# Properties of crystals that contain arsenic: Young's modulus and elastic constant C33

In the following table, 11 crystals that contain arsenic are compared by their Young's modulus and elastic constant C33, as calculated with PET-OMAD-S in UPET 0.3.1.

```
crystal,Young's modulus (GPa),C33 (GPa)
TaVSi2As2 (P4mm),260.92,310.6
MoSiAs (P4/nmm),176.91,277.7
Ga3AsP2 (I-4m2),107.10,110.9
AlGa2BAs4 (P3m1),106.06,176.2
Al3Ga2BAs6 (P3m1),98.65,161.0
Al2SbAs (R3m),79.21,112.2
AlIn4SbAs4 (I-4),64.36,74.2
Mg2HgAsP (P3m1),59.09,92.8
Ga4In3As5N2 (R3m),57.06,150.2
LiAs (P4/mmm),56.41,87.0
KNaMg2As2 (P4mm),41.82,44.8
```

At 260.92 GPa, TaVSi2As2 has the highest Young's modulus in the table, and KNaMg2As2, at 41.82 GPa, has the lowest. Crystals with a higher Young's modulus generally have a higher elastic constant C33 as well.

Compared with Al3Ga2BAs6, Ga3AsP2 has a higher Young's modulus (107.10 GPa versus 98.65 GPa) but a lower elastic constant C33 (110.9 GPa versus 161.0 GPa), contrary to the general pattern. AlIn4SbAs4 likewise departs from the trend. Its Young's modulus (64.36 GPa) is higher than that of Ga4In3As5N2 (57.06 GPa), while its elastic constant C33, at 74.2 GPa, is lower than the 150.2 GPa of Ga4In3As5N2.